The following table lists 8 point defects in crystals that contain tellurium together with their maximum shift of a host atom and outward shift of the neighbours, values that were obtained from PET-OMat-S+D3(BJ) calculations carried out in UPET 0.3.1.

| crystal | crystal structure | defect | max. shift of a host atom (Å) | mean outward shift of neighbours (Å) |
|---|---|---|---|---|
| CdHgTeS | P3m1 | Te-on-S antisite, cell of 36 atoms | 0.329 | 0.2 |
| Bi2Sb2Te3S3 | R3m | Te-on-S antisite (site 3 of 3), cell of 30 atoms | 0.117 | 0.1 |
| MgZnCd2Te4 | I-4 | Mg-on-Zn antisite, cell of 32 atoms | 0.107 | 0.1 |
| WMoTeS3 | P3m1 | S vacancy (site 1 of 3), cell of 23 atoms | 0.105 | 0.0 |
| Bi5SbTe6 | P3m1 | Te vacancy (site 6 of 6), cell of 35 atoms | 0.250 | -0.2 |
| Sb2Te2S | P3m1 | Te vacancy (site 2 of 6), cell of 44 atoms | 0.364 | -0.2 |
| Cu3TeS3Cl | R3m | Te vacancy, cell of 31 atoms | 0.720 | -0.3 |
| Al2TeSe | R3m | Al vacancy (next to 1 Al and 3 Te), cell of 27 atoms | 1.194 | -0.7 |

On the whole, crystals with a larger maximum shift of a host atom tend to have a smaller outward shift of the neighbours, although the tendency is not without exceptions. The comparison between the Te-on-S antisite in CdHgTeS and the S vacancy in WMoTeS3 does not fit this picture. The maximum shift of a host atom of the Te-on-S antisite in CdHgTeS is 0.329 Å, larger than the 0.105 Å of the S vacancy in WMoTeS3, but the outward shift of the neighbours of the Te-on-S antisite in CdHgTeS is larger, at 0.2 Å compared with 0.0 Å. The largest maximum shift of a host atom in the table is found for the Al vacancy in Al2TeSe, namely 1.194 Å, and the smallest for the S vacancy in WMoTeS3, namely 0.105 Å.